We calculated the distance to the site's neighbours, maximum gap near the Fermi level and change in volume per atom of 7 phosphorus-doped crystals that contain oxygen. The method was PBE. The calculations ran in Quantum ESPRESSO 7.5.

| crystal | crystal structure | defect | mean distance to neighbours (Å) | max. gap near the Fermi level (eV) | change in volume (%) |
|---|---|---|---|---|---|
| NaNO3 | R32 | P-doped, cell of 45 atoms | 1.4939 | 2.873 | 1.7 |
| La5YO9 | R3 | P-doped, cell of 30 atoms | 2.7449 | 2.471 | 4.6 |
| LaTaO4 | Cmc2_1 | P-doped, cell of 24 atoms | 2.5158 | 1.401 | 1.3 |
| Sr2HfTiO6 | I4/m | P-doped, cell of 40 atoms | 2.4215 | 0.948 | 4.4 |
| TaNbO5 | Pm | P-doped, cell of 28 atoms | 2.5587 | 0.713 | 2.0 |
| LiCoO2 | R-3m | P-doped, cell of 28 atoms | 2.2331 | 0.649 | 5.8 |
| LiO | P6_3/mmc | P-doped, cell of 32 atoms | 1.6877 | 0.537 | 7.8 |

P-doped NaNO3 has the largest maximum gap near the Fermi level, with 2.873 eV. P-doped LiO has the smallest, with 0.537 eV. Crystals with a larger maximum gap near the Fermi level mostly have a smaller change in volume per atom. An exception is P-doped La5YO9. Its maximum gap near the Fermi level of 2.471 eV is larger than the 0.713 eV of P-doped TaNbO5. Its change in volume per atom of 4.6 % is larger than the 2.0 % of P-doped TaNbO5.